Crystals of space group Fd-3m, computed density and volume per atom

Below are 19 crystals of space group Fd-3m. For each, density and volume per atom were calculated with PBE, using the unnamed plane-wave code.

| crystal | density (g/cm³) | volume per atom (Å³) |
|---|---|---|
| Be | 1.83 | 8.16 |
| Si3N4 | 3.94 | 8.44 |
| ZnC3 | 4.26 | 9.87 |
| TlH4 | 6.08 | 11.39 |
| Lu2Ir2O7 | 10.76 | 11.87 |
| CuOs | 15.70 | 13.42 |
| PtAs | 13.21 | 16.97 |
| NaBe | 1.55 | 17.13 |
| Ta | 15.92 | 18.87 |
| WSn | 13.05 | 19.25 |
| TlB | 9.01 | 19.84 |
| WTe | 12.88 | 20.07 |
| BaN | 5.95 | 21.11 |
| InAs | 6.95 | 22.66 |
| AlSn | 5.23 | 23.12 |
| HfBr | 8.73 | 24.58 |
| Si2Ge3 | 3.24 | 28.12 |
| Au | 11.16 | 29.31 |
| Ca4PO | 1.73 | 33.20 |

The volume per atom is largest for Ca4PO (33.20 Å³) and smallest for Be (8.16 Å³). No clear link between the density and the volume per atom appears here. Density is the mean atomic mass divided by the volume per atom. With mass in u and volume in Å³, multiply by 1.6605 to get g/cm³.